For 15 crystals with the Heusler structure that contain palladium, the mean nearest-neighbour distance and density were calculated with r2SCAN, using VASP, and are given in the following table.

| crystal | mean nearest-neighbour distance (Å) | density (g/cm³) |
|---|---|---|
| AuHgPd2 | 2.804 | 14.9 |
| TlAuPd2 | 2.826 | 14.7 |
| AgAuPd2 | 2.764 | 13.2 |
| InAuPd2 | 2.792 | 13.0 |
| LuPd2Sn | 2.889 | 11.3 |
| ScHgPd2 | 2.832 | 10.9 |
| AgPd2Sn | 2.793 | 10.9 |
| Ni2PdSn | 2.614 | 10.3 |
| FeCoPd2 | 2.602 | 10.0 |
| ZnCu2Pd | 2.559 | 9.6 |
| AlCuPd2 | 2.605 | 9.3 |
| LiPd2Sn | 2.727 | 9.0 |
| ScPd2Sn | 2.834 | 8.9 |
| LiPd2Ge | 2.610 | 8.9 |
| CaCdPd2 | 2.909 | 8.0 |

No systematic dependence of the mean nearest-neighbour distance on the density can be discerned among the crystals listed. Of all crystals listed, CaCdPd2 has the largest mean nearest-neighbour distance (2.909 Å) and ZnCu2Pd the smallest (2.559 Å).